### Table of band gap and estimated Vickers hardness for crystals of two elements

The table holds calculated band gap and estimated Vickers hardness for 10 crystals of two elements. The method was rev-vdW-DF2, and the program was VASP.

| crystal | band gap (eV) | estimated Vickers hardness (GPa) |
|---|---|---|
| InN (zinc blende) | 0.00 | 8 |
| InN (wurtzite) | 0.00 | 8 |
| AlSb (wurtzite) | 0.97 | 4 |
| BP (wurtzite) | 1.03 | 25 |
| BAs (zinc blende) | 1.19 | 19 |
| BP (zinc blende) | 1.28 | 25 |
| SiC (zinc blende) | 1.41 | 28 |
| SiC (wurtzite) | 2.29 | 28 |
| AlN (wurtzite) | 4.19 | 19 |
| BN (zinc blende) | 4.51 | 58 |

As a rule, the estimated Vickers hardness is higher in the crystals whose band gap is larger. The rule is not strict. The trend fails for AlN and BP (wurtzite). Their band gap values are 4.19 eV and 1.03 eV. Their estimated Vickers hardness values are 19 GPa and 25 GPa. The estimated Vickers hardness of AlN is lower, although its band gap is larger. The mean estimated Vickers hardness is 32 GPa for the 4 crystals that contain boron. For the others it is 16 GPa. The series BN 58 GPa, BP (zinc blende) 25 GPa, BAs 19 GPa changes one element down a group. The estimated Vickers hardness decreases at each step. BN has the highest estimated Vickers hardness in the table, 58 GPa. The lowest estimated Vickers hardness belongs to AlSb, with 4 GPa.